The table below lists the calculated minimum direct gaps of 8 crystals that contain oxygen, obtained with PBE+SOC in GPAW. The crystal structures used here had previously been relaxed with PBE. Keep in mind that the mean atomic mass follows from the formula alone.

| crystal | structure | mean atomic mass (u) | minimum direct gap (eV) |
|---|---|---|---|
| SiO2 | Fd-3m | 20.0 | 5.4 |
| Y2O3 | P-3m1 | 45.2 | 4.4 |
| ZrO2 | P4_2/mnm | 41.1 | 3.6 |
| BaZrO3 | cubic perovskite | 55.3 | 3.3 |
| TiO2 | I4_1/amd | 26.6 | 2.4 |
| BaTiO3 | P4mm | 46.6 | 2.3 |
| Na2TaNbO6 | R-3 | 41.6 | 2.2 |
| TiO2 | P4_2/mnm | 26.6 | 1.9 |

Of all entries, SiO2 shows the largest minimum direct gap (5.4 eV), while TiO2 (P4_2/mnm) shows the smallest (1.9 eV). For this set, knowing minimum direct gap tells us little about mean atomic mass. The 3 crystals that contain titanium have a mean minimum direct gap of 2.2 eV. The others average 3.8 eV.